We calculated the density, lattice parameter a and density of states near the Fermi level of 7 crystals of space group Pmmm that contain boron. The method was PBEsol, and the program was GPAW 26.7.0.

```
crystal  density (g/cm³)   a (Å)  DOS within 0.2 eV of the Fermi level (states/eV per atom)
Cr3GaB4             6.50  2.9144                                                        0.6
VMoB4               6.42  3.0232                                                        0.4
TiMoB4              6.11  3.0422                                                        0.3
ZnPbB4              7.73  3.1341                                                        0.3
ZnSnB4              6.04  3.0918                                                        0.2
ZnGeB4              5.31  3.0479                                                        0.2
ZnInB4              6.19  3.1222                                                        0.2
```

The density of states near the Fermi level generally decreases with increasing lattice parameter a. This holds for most, though not necessarily all, of the crystals. Compare ZnPbB4 with ZnGeB4. The lattice parameter a is 3.1341 Å for ZnPbB4 and 3.0479 Å for ZnGeB4. The density of states near the Fermi level, however, is 0.3 states/eV per atom for ZnPbB4 and 0.2 states/eV per atom for ZnGeB4, so that of ZnPbB4 is higher. Of all crystals listed, ZnPbB4 has the largest lattice parameter a (3.1341 Å). Cr3GaB4 has the smallest lattice parameter a (2.9144 Å).